We report the effective electron mass and formation energy of 13 crystals that contain tin, calculated at the r2SCAN+D3(BJ) level with GPAW 26.7.0.

```json
[
  {"crystal": "CsSnI2Br", "structure": "P4/mmm", "electron mass (mₑ)": 0.1, "formation energy (eV/atom)": -1.352},
  {"crystal": "TiSnSeS3", "structure": "P3m1", "electron mass (mₑ)": 0.8, "formation energy (eV/atom)": -1.004},
  {"crystal": "HfPtSnS6", "structure": "Cm", "electron mass (mₑ)": 1.1, "formation energy (eV/atom)": -0.974},
  {"crystal": "PtSnS4", "structure": "P3m1", "electron mass (mₑ)": 0.5, "formation energy (eV/atom)": -0.549},
  {"crystal": "SnSeS", "structure": "Cm", "electron mass (mₑ)": 0.4, "formation energy (eV/atom)": -0.517},
  {"crystal": "SnSeS", "structure": "Pm", "electron mass (mₑ)": 0.6, "formation energy (eV/atom)": -0.514},
  {"crystal": "Sn3Se4S2", "structure": "P3m1", "electron mass (mₑ)": 0.4, "formation energy (eV/atom)": -0.487},
  {"crystal": "Sn5Se7S3", "structure": "P3m1", "electron mass (mₑ)": 0.4, "formation energy (eV/atom)": -0.482},
  {"crystal": "GeSnS4", "structure": "P3m1", "electron mass (mₑ)": 0.4, "formation energy (eV/atom)": -0.459},
  {"crystal": "Pt2SnSe3S3", "structure": "P3m1", "electron mass (mₑ)": 0.5, "formation energy (eV/atom)": -0.448},
  {"crystal": "SnSeS", "structure": "Pc", "electron mass (mₑ)": 0.3, "formation energy (eV/atom)": -0.425},
  {"crystal": "Ge3SnSe4S4", "structure": "P1", "electron mass (mₑ)": 0.6, "formation energy (eV/atom)": -0.391},
  {"crystal": "GeSn2Se5S", "structure": "Cm", "electron mass (mₑ)": 0.4, "formation energy (eV/atom)": -0.367}
]
```

The formation energy is highest for GeSn2Se5S (-0.367 eV/atom) and lowest for CsSnI2Br (-1.352 eV/atom). Across these crystals, the formation energy gives little guide to the effective electron mass. On average, the formation energy is -0.515 eV/atom for the 9 crystals that contain selenium and -0.834 eV/atom for the others.